For 13 crystals of three elements, we collect here the band gap and effective hole mass as calculated with revPBE using GPAW. The structures used here come from a prior relaxation with PBEsol.

```
crystal   structure  band gap (eV)  hole mass (mₑ)
TaNbN2         Imm2          0.433             0.2
InFe3O6          R3          0.484             1.8
ZrSiC2       P6_3mc          0.488             0.2
Mg3Te2Se      P-3m1          0.594             0.3
Y2TeO2       I4/mmm          1.105             0.4
Mg2HgTe3      I-4m2          1.161             0.3
LuTaO4        P-4m2          2.051             1.4
LaTaO4        P-4m2          2.079             4.8
ScTaO4        P-4m2          2.609             1.2
Cs2MnH6       Fm-3m          2.688             1.9
Sc3BiO6          R3          3.098             8.2
LaScO3         P3m1          3.641             2.1
SrClF        P4/nmm          6.066             1.5
```

Looking down the table, the crystals with a larger band gap mostly show a larger effective hole mass as well. Not every crystal follows this pattern. Compare Mg2HgTe3 and InFe3O6, whose band gap values are 1.161 eV and 0.484 eV, respectively. Although the band gap of Mg2HgTe3 is larger, its effective hole mass (0.3 mₑ) is smaller than that of InFe3O6 (1.8 mₑ). The tendency fails for SrClF and LaTaO4 too. Here SrClF is the one with the larger band gap, 6.066 eV as opposed to 2.079 eV, while its effective hole mass is smaller than that of LaTaO4 (1.5 mₑ and 4.8 mₑ). It is common for revPBE to underestimate band gaps compared with measurement.